# Calculated Young's modulus, elastic constant C12 and density for crystals of space group P-43m

The table below lists the Young's modulus, elastic constant C12 and density of 8 crystals of space group P-43m, all calculated with PBE in Quantum ESPRESSO 7.5.

```
crystal,Young's modulus (GPa),C12 (GPa),density (g/cm³)
Al3BN4,356.07,160.4,3.3
Al3BAs4,121.02,53.4,3.9
LiGaF4,36.05,37.6,3.2
Al3GaP4,120.39,58.7,2.7
B4PN3,596.94,131.7,3.3
Al3BP4,147.05,66.4,2.4
Hf3TiO8,146.77,144.6,9.0
Zn3CdSe4,60.61,45.8,5.2
```

Compare the Young's modulus with the elastic constant C12: where one is higher, the other is usually higher too. The tendency does not hold for Al3BAs4 and Al3GaP4. The Young's modulus of Al3BAs4 is higher, 121.02 GPa against 120.39 GPa, but its elastic constant C12, 53.4 GPa, is lower than that of Al3GaP4, 58.7 GPa. With a Young's modulus of 147.05 GPa and 146.77 GPa, Al3BP4 and Hf3TiO8 are almost alike in this respect. Their elastic constant C12 is not: 66.4 GPa against 144.6 GPa.